## Calculated values of density of states near the Fermi level, lattice parameter a and formation energy for crystals of space group P-62m that contain germanium

The table lists the density of states near the Fermi level, lattice parameter a and formation energy of 9 crystals of space group P-62m that contain germanium, which we calculate with PBE in Quantum ESPRESSO.

| crystal | DOS within 0.2 eV of the Fermi level (states/eV per atom) | a (Å) | formation energy (eV/atom) |
|---|---|---|---|
| Cs3NbAl2Ge3 | 0.902 | 7.599 | 0.1742 |
| CoMoGe | 0.881 | 6.087 | −0.0941 |
| PdMoGe | 0.872 | 6.391 | −0.1040 |
| TiCoGe | 0.805 | 6.182 | −0.5924 |
| Ti3Co3Si2Ge | 0.773 | 6.041 | −0.7132 |
| TiPdGe | 0.504 | 6.653 | −0.6809 |
| Ni6Si2Ge | 0.421 | 6.513 | −0.4348 |
| Pd6SiGe2 | 0.258 | 6.700 | −0.6015 |
| Pd6Si2Ge | 0.236 | 6.609 | −0.6079 |

Cs3NbAl2Ge3 has the largest lattice parameter a in the table, 7.599 Å, and Ti3Co3Si2Ge has the smallest lattice parameter a, 6.041 Å. In this table, density of states near the Fermi level and lattice parameter a show no clear relation. The 3 crystals that contain cobalt have a mean lattice parameter a of 6.103 Å, the others one of 6.744 Å.